**Table of effective electron mass, effective hole mass and band gap for crystals of space group P-3m1**

Here I have collected effective electron mass, effective hole mass and band gap for 10 crystals of space group P-3m1. All values were calculated with LDA (VWN), using FLEUR. Structural relaxation was done beforehand with PBEsol.

| crystal | electron mass (mₑ) | hole mass (mₑ) | band gap (eV) |
|---|---|---|---|
| CaMg2Bi2 | 0.039 | 0.1 | 0.48 |
| CaMg2Sb2 | 0.293 | 0.2 | 0.69 |
| In2AuCl3 | 0.294 | 0.5 | 0.94 |
| BaMg2Sb2 | 0.316 | 0.2 | 0.83 |
| CaZn2P2 | 0.321 | 0.2 | 0.68 |
| Mg3P2 | 0.335 | 0.3 | 1.09 |
| KTlBr2 | 0.358 | 1.0 | 2.93 |
| CsKBr2 | 0.358 | 1.3 | 3.99 |
| Cd2HgF6 | 0.361 | 2.7 | 1.68 |
| MgAl2C2 | 0.365 | 0.6 | 1.71 |

The largest effective electron mass in the table belongs to MgAl2C2 (0.365 mₑ), the smallest to CaMg2Bi2 (0.039 mₑ). Broadly, a larger effective hole mass comes with a larger effective electron mass in this table, although the pattern is not strict.

For In2AuCl3 and CaZn2P2 the order is different: In2AuCl3 has the larger effective hole mass (0.5 mₑ versus 0.2 mₑ), while its effective electron mass (0.294 mₑ) is smaller than that of CaZn2P2 (0.321 mₑ). Averaged over the 3 crystals that contain calcium, the effective electron mass is 0.218 mₑ. For the rest it is 0.341 mₑ. Measured band gaps are usually larger than those calculated with LDA (VWN).